Crystals of two elements compared by density and volume per atom

The values below are calculated with PBEsol+D3 in VASP 6.6.1 and cover the density and volume per atom of 17 crystals of two elements. The mean atomic mass follows from the formula alone and is not a result of the calculations.

```
crystal    structure  density (g/cm³)  mean atomic mass (u)  volume per atom (Å³)
BN               R3m              2.4                 12.41                  8.62
KCl        CsCl type              2.4                 37.27                 25.75
ScAl3     Cu3Au type              3.2                 31.48                 16.49
BN       zinc blende              3.5                 12.41                  5.83
CsI        rock salt              3.8                129.91                 56.22
GaP         wurtzite              4.2                 50.35                 19.79
ZnS         wurtzite              4.3                 48.72                 18.76
TiO2        P4_2/mnm              4.3                 26.62                 10.24
Mg3Hf           Pmm2              5.0                 62.85                 21.03
YSb        rock salt              6.2                105.33                 28.20
YCu        CsCl type              6.5                 76.23                 19.52
ScGa3     Cu3Au type              6.6                 63.53                 16.01
LaTe       rock salt              6.9                133.25                 32.01
NiO        rock salt              7.2                 37.35                  8.64
PbTe       rock salt              8.5                167.40                 32.77
InPd       CsCl type             11.0                110.62                 16.75
WC           WC type             15.9                 97.93                 10.22
```

The volume per atom ranges from 5.83 Å³ for BN (zinc blende) to 56.22 Å³ for CsI. In most cases, the crystal with the higher mean atomic mass also has the larger volume per atom. The tendency does not hold for WC and KCl. With a mean atomic mass of 97.93 u, WC exceeds KCl (37.27 u) in this respect, but its volume per atom of 10.22 Å³ is smaller than that of KCl, which is 25.75 Å³.